A comparison of density and maximum zone-centre phonon frequency without LO shift across crystals that contain silver

The table below collects the density and maximum zone-centre phonon frequency without LO shift of 12 crystals that contain silver, all of which were calculated with vdW-DF-cx in SIESTA.

| crystal | density (g/cm³) | max. phonon at Γ, no LO shift (cm⁻¹) |
|---|---|---|
| AlAgPCl (R3m) | 4.31 | 398 |
| AlAgSeS (I2_12_12_1) | 4.46 | 431 |
| Al2CuAgO4 (P-6m2) | 5.63 | 811 |
| NaAg2 (cubic Laves) | 6.45 | 233 |
| TaAgS3 (R3c) | 6.47 | 461 |
| GaAgO2 (R-3m) | 7.11 | 654 |
| Ag2O (Pn-3m) | 7.16 | 558 |
| AgF (CsCl type) | 8.14 | 195 |
| Co2Ag (CdI2 type) | 9.75 | 290 |
| Ni2AgSn (Heusler) | 9.83 | 207 |
| CuAg (CsCl type) | 9.96 | 194 |
| AgPt (P4/nmm) | 15.78 | 189 |

The maximum zone-centre phonon frequency without LO shift and the density tend to run in opposite directions here: a higher maximum zone-centre phonon frequency without LO shift usually goes together with a lower density. GaAgO2 runs against this tendency: its maximum zone-centre phonon frequency without LO shift of 654 cm⁻¹ is higher than that of AlAgPCl (398 cm⁻¹), yet its density, 7.11 g/cm³, is higher than the 4.31 g/cm³ found for AlAgPCl. Within this set, AgPt has the highest density, at 15.78 g/cm³, whereas AlAgPCl has the lowest density, at 4.31 g/cm³. The 3 crystals that contain aluminium have a mean density of 4.80 g/cm³, while the remaining ones have a mean of 8.96 g/cm³.